The table lists the density of states at the Fermi level and density of states near the Fermi level of 9 crystals that contain silicon, calculated with PBEsol in GPAW.

| crystal | structure | DOS at the Fermi level (states/eV per atom) | DOS within 0.2 eV of the Fermi level (states/eV per atom) |
|---|---|---|---|
| TaSi2 | fluorite | 0.814 | 0.727 |
| MoSi2 | fluorite | 0.763 | 0.789 |
| YAl2Si2 | P-3m1 | 0.319 | 0.323 |
| NiSi | P2_13 | 0.314 | 0.331 |
| HfSi2 | Fddd | 0.302 | 0.307 |
| HfSi | rock salt | 0.257 | 0.272 |
| PdSi | Pmmn | 0.245 | 0.248 |
| PtSi | Pnma | 0.217 | 0.231 |
| CoNi2Si6 | Immm | 0.146 | 0.146 |

A higher density of states at the Fermi level tends to come with a higher density of states near the Fermi level. The trend does not always hold. TaSi2 has a higher density of states at the Fermi level than MoSi2 (0.814 states/eV per atom against 0.763 states/eV per atom), yet its density of states near the Fermi level is lower: 0.727 states/eV per atom compared with 0.789 states/eV per atom. The density of states at the Fermi level ranges from 0.146 states/eV per atom for CoNi2Si6 to 0.814 states/eV per atom for TaSi2.